Crystals of space group Pm: lattice parameter b and density of states near the Fermi level

The table holds calculated lattice parameter b and density of states near the Fermi level for 16 crystals of space group Pm. All runs used vdW-DF-C09 in SIESTA 5.4.2.

```
crystal      b (Å)  DOS within 0.2 eV of the Fermi level (states/eV per atom)
FeMoPbP      3.171                                                       0.54
GaIn3SbN3    3.454                                                       0.21
Co2NiPd3Si3  3.503                                                       0.70
NiPd3Ir2Si3  3.635                                                       0.51
NiPd3Pt2Si3  3.502                                                       0.21
Co2NiPtSi4   3.311                                                       0.31
CoNiPt2Ge4   3.591                                                       0.37
LuVS6        3.371                                                       0.29
InAg7AuPb    3.134                                                       0.30
NiPtIr2Si4   3.478                                                       0.24
InAg7AuSn    3.103                                                       0.30
InAg7AuBi    3.908                                                       0.28
PtIr2RuSi4   3.213                                                       0.34
GaInAg7Au    2.898                                                       0.27
NiPd3Ru2Si3  3.714                                                       0.59
FeMoBiP      3.222                                                       0.89
```

The lattice parameter b hardly differs between Co2NiPd3Si3 (3.503 Å) and NiPd3Pt2Si3 (3.502 Å), while the density of states near the Fermi level does, at 0.70 states/eV per atom against 0.21 states/eV per atom. In this table, the lattice parameter b and the density of states near the Fermi level show no clear relation. Averaged over the 5 crystals that contain indium, the density of states near the Fermi level is 0.27 states/eV per atom, against 0.45 states/eV per atom for the rest.